### Calculated outward shift of the neighbours and gap between filled and empty levels of point defects in crystals that contain gallium

All outward shift of the neighbours and gap between filled and empty levels values for the 13 point defects in crystals that contain gallium below were calculated in VASP 6.6.1 at the rev-vdW-DF2 level.

<table>
<tr><th>crystal</th><th>crystal structure</th><th>defect</th><th>mean outward shift of neighbours (Å)</th><th>gap between filled and empty levels (eV)</th></tr>
<tr><td>GaIn3Se4</td><td>P3m1</td><td>In vacancy (site 2 of 3), cell of 31 atoms</td><td>−0.401</td><td>0.00</td></tr>
<tr><td>Ga2NiS4</td><td>C2/m</td><td>S vacancy (4-fold site), cell of 27 atoms</td><td>−0.329</td><td>0.00</td></tr>
<tr><td>Ga2TeSe</td><td>P-6m2</td><td>Te vacancy, cell of 31 atoms</td><td>−0.272</td><td>0.11</td></tr>
<tr><td>GaInSe2</td><td>P3m1</td><td>Se vacancy (site 2 of 4), cell of 31 atoms</td><td>−0.265</td><td>0.38</td></tr>
<tr><td>Ga4SeS3</td><td>P3m1</td><td>S vacancy (site 1 of 3), −0.8% biaxial strain in the (0001) plane, cell of 31 atoms</td><td>−0.160</td><td>0.48</td></tr>
<tr><td>Ga3InS4</td><td>P3m1</td><td>S vacancy (site 4 of 4), cell of 31 atoms</td><td>−0.137</td><td>0.42</td></tr>
<tr><td>Ga4Se3S</td><td>P3m1</td><td>S-on-Se antisite (site 4 of 6), cell of 48 atoms</td><td>−0.055</td><td>0.72</td></tr>
<tr><td>Ga2In2SbAs3</td><td>P3m1</td><td>Ga-on-As antisite (next to 4 In), cell of 32 atoms</td><td>−0.040</td><td>0.00</td></tr>
<tr><td>Ga2In2Se3S</td><td>P3m1</td><td>Se-on-S antisite, cell of 32 atoms</td><td>0.031</td><td>0.48</td></tr>
<tr><td>Al2GaBN4</td><td>Pm</td><td>Ga vacancy, cell of 31 atoms</td><td>0.097</td><td>0.00</td></tr>
<tr><td>GaIn3Se2S2</td><td>R3m</td><td>S-on-Ga antisite, +2.4% biaxial strain in the (0001) plane, cell of 32 atoms</td><td>0.166</td><td>0.00</td></tr>
<tr><td>Ga2SeS</td><td>P-6m2</td><td>S-on-Ga antisite (next to 1 Ga and 3 Se), cell of 32 atoms</td><td>0.182</td><td>0.23</td></tr>
<tr><td>GaBS2</td><td>P-6m2</td><td>B vacancy, cell of 31 atoms</td><td>0.472</td><td>0.00</td></tr>
</table>

Among the entries, the B vacancy in GaBS2 has the largest outward shift of the neighbours at 0.472 Å, while the In vacancy in GaIn3Se4 has the smallest, at −0.401 Å. The gap between filled and empty levels and the outward shift of the neighbours show no clear relation to each other in this table.